This table gives calculated values of the distance to the site's neighbours and density of states near the Fermi level for 14 point defects in crystals that contain molybdenum, obtained with PBEsol in Quantum ESPRESSO.

| crystal | crystal structure | defect | mean distance to neighbours (Å) | DOS within 0.4 eV of the Fermi level (states/eV per atom) |
|---|---|---|---|---|
| NiMo | P4/mmm | 25% W, +1.6% biaxial strain in the (001) plane | 2.6328 | 0.990 |
| TiMoN | I4_1md | 25% Bi | 2.6182 | 0.669 |
| Pt2WMo | Pmm2 | 12.5% Au | 2.7942 | 0.663 |
| Mo | bcc | 12.5% W | 2.7106 | 0.635 |
| TiMoP | Pmn2_1 | 25% W | 2.6435 | 0.565 |
| NbMoS4 | – | 25% Al, sheet | 2.5164 | 0.441 |
| TaW2MoN4 | Amm2 | 12.5% C | 2.1893 | 0.398 |
| Ta3Al2Mo3C4 | P3m1 | 16.7% Nb | 2.1788 | 0.396 |
| WMoN2 | P3m1 | Mn-doped, cell of 32 atoms | 2.2012 | 0.394 |
| TiMoN2 | P-6m2 | 11.1% Sb | 2.2766 | 0.348 |
| NbMoCN | P3m1 | P-doped, cell of 36 atoms | 2.3466 | 0.315 |
| MoC | WC type | 12.5% Mn | 2.1166 | 0.256 |
| MoSi4C5 | P3m1 | 5% N | 1.9855 | 0.253 |
| NbMoN2 | Pmm2 | 25% C | 2.1926 | 0.250 |

No crystal in the table exceeds the distance to the site's neighbours of Pt2WMo with 12.5% Au, which is 2.7942 Å, and none falls below that of MoSi4C5 with 5% N, which is 1.9855 Å. There is a general tendency for the density of states near the Fermi level to be higher where the distance to the site's neighbours is larger.

The tendency does not hold for P-doped NbMoCN and TaW2MoN4 with 12.5% C. The distance to the site's neighbours of P-doped NbMoCN, 2.3466 Å, is larger than that of TaW2MoN4 with 12.5% C, 2.1893 Å, but its density of states near the Fermi level, 0.315 states/eV per atom, is lower than the 0.398 states/eV per atom of TaW2MoN4 with 12.5% C. The mean distance to the site's neighbours is 2.1569 Å for the 4 crystals that contain carbon and 2.4775 Å for all others.